Here 8 films that contain silicon appear with their work function, mean nearest-neighbour distance and density of states near the Fermi level, each computed with PBEsol using VASP.

| crystal | crystal structure | film | work function (eV) | mean nearest-neighbour distance (Å) | DOS within 0.2 eV of the Fermi level (states/eV per atom) |
|---|---|---|---|---|---|
| VWSi3Ge(010) | Amm2 | 4.5 Å | 4.56 | 2.4855 | 1.0 |
| TiTaSi4(001) | P2/c | 8.3 Å | 4.29 | 2.5054 | 0.5 |
| Pd2Si(10-10) | P-62m | 16.8 Å | 4.80 | 2.4269 | 0.2 |
| PdPtSi2(010) | P2_1/m | 5.3 Å | 4.77 | 2.3817 | 0.4 |
| CoRuSi2(001) | P2_1 | 9.2 Å | 4.59 | 2.3253 | 0.5 |
| Hf2Ti3Si10(001) | – | 11 Å, Hf at the surface | 3.58 | 2.5507 | 0.5 |
| Si2C(10-10) | P-3m1 | 11.1 Å | 4.81 | 1.8878 | 0.2 |
| PtIrSi2(010) | P2_1/m | 7.1 Å | 4.95 | 2.3453 | 0.5 |

Hf2Ti3Si10(001) has the largest mean nearest-neighbour distance in the table, 2.5507 Å, and Si2C(10-10) the smallest, 1.8878 Å. Crystals with a larger mean nearest-neighbour distance mostly have a smaller work function. Compare Pd2Si(10-10) with CoRuSi2(001): Pd2Si(10-10) has the larger mean nearest-neighbour distance (2.4269 Å versus 2.3253 Å) but the larger work function (4.80 eV versus 4.59 eV).